The values of maximum gap near the Fermi level and defect formation energy shown here for 7 point defects in crystals that contain bromine were obtained from calculations with LDA, run in CP2K 2026.2.

```
crystal    crystal structure                                            defect  max. gap near the Fermi level (eV)  defect formation energy (eV)
CsPb2Br5              I4/mcm                      Cs vacancy, cell of 31 atoms                                2.76                           5.2
Bi2I5Br                   Cm  Br-on-I antisite (site 1 of 3), cell of 24 atoms                                1.98                          -0.3
BiBrO                 P4/nmm                  O interstitial, cell of 25 atoms                                1.92                           0.8
Hg3Te2Br2              I2_13                      Br vacancy, cell of 27 atoms                                1.50                           2.3
Sn2I3Br                 P3m1                I-on-Br antisite, cell of 24 atoms                                1.48                           0.3
Ti2BrN2Cl                R3m        Ti vacancy (site 2 of 2), cell of 23 atoms                                0.88                          10.8
MoTe4Br                    –               Mo vacancy, sheet, cell of 35 atoms                                0.81                           2.3
```

Within this set, there is no evident tendency linking defect formation energy with maximum gap near the Fermi level.